# Calculated shear modulus, mean nearest-neighbour distance, Poisson's ratio and Debye temperature for crystals that contain phosphorus

The table below lists the shear modulus, mean nearest-neighbour distance, Poisson's ratio and Debye temperature of 15 crystals that contain phosphorus, all calculated with GFN1-xTB in tblite 0.8.0. As with any calculation of this kind, it remains open whether all of these crystals can be made, and some of them exist only on paper.

```
crystal,structure,shear modulus (GPa),mean nearest-neighbour distance (Å),Poisson's ratio,elastic Debye temperature (K)
In6SbAs2P3,P31m,17.6,2.61,0.36,203.34
Al3GaIn6P10,C2,29.1,2.49,0.32,313.39
AlGa5As5P,Pm,28.9,2.46,0.28,290.03
Al2Ga6As7P,P3m1,29.4,2.46,0.27,293.98
AlGaInP3,Imm2,33.4,2.44,0.30,354.71
Al2Ga2SbAs2P,Aem2,26.7,2.43,0.32,287.44
AlGa3As2P2,Pm,33.4,2.42,0.27,334.05
Al3GaP4,Pm,36.5,2.40,0.26,441.98
Al3Ga3AsP5,P1,35.8,2.40,0.26,390.70
Al4As3P,R3m,30.1,2.40,0.31,350.88
Al5As3P2,R3m,32.0,2.39,0.30,374.65
Al4As3P,Pc,30.6,2.39,0.30,353.63
Al7As2P3N2,Imm2,32.0,2.25,0.31,414.80
B3AsP2,Cmc2_1,135.0,1.99,0.17,845.33
B4AsP3,Cm,135.3,1.99,0.17,874.17
```

B4AsP3 has the highest Debye temperature in the table at 874.17 K, while In6SbAs2P3 has the lowest at 203.34 K. There is a general tendency for the Debye temperature to be higher where the shear modulus is higher, with some exceptions. The trend breaks for AlGaInP3 relative to Al7As2P3N2, where a higher shear modulus (33.4 GPa rather than 32.0 GPa) comes with a Debye temperature that is lower, namely 354.71 K rather than 414.80 K.